### Maximum zone-centre phonon frequency without LO shift and mean nearest-neighbour distance of crystals that contain niobium

Listed below are 11 crystals that contain niobium with their maximum zone-centre phonon frequency without LO shift and mean nearest-neighbour distance, all calculated with PBEsol using Quantum ESPRESSO.

| crystal | max. phonon at Γ, no LO shift (cm⁻¹) | mean nearest-neighbour distance (Å) |
|---|---|---|
| RbNbSe3 (Amm2) | 291 | 2.625 |
| NbMo2 (Fmmm) | 237 | 2.700 |
| ScNbSi2 (Pmn2_1) | 431 | 2.519 |
| NbSiC2 (P-4m2) | 707 | 1.960 |
| NbInPt (half-Heusler) | 189 | 2.681 |
| ZrTi2NbN4 (P4mm) | 611 | 2.103 |
| NbRuMo2 (Heusler) | 211 | 2.708 |
| SrLiZrNbO6 (F-43m) | 900 | 2.157 |
| Na3NbO8 (I-42m) | 905 | 1.754 |
| NbSi2 (I4/mmm) | 335 | 2.669 |
| NbN (I4_1md) | 587 | 2.205 |

- The maximum zone-centre phonon frequency without LO shift ranges from 189 cm⁻¹ for NbInPt to 905 cm⁻¹ for Na3NbO8.
- As a tendency, the mean nearest-neighbour distance and the maximum zone-centre phonon frequency without LO shift move in opposite directions.
- An exception appears when NbMo2 is compared with NbInPt. With a mean nearest-neighbour distance of 2.700 Å against 2.681 Å, NbMo2 has the larger mean nearest-neighbour distance, while its maximum zone-centre phonon frequency without LO shift (237 cm⁻¹) is higher than that of NbInPt (189 cm⁻¹).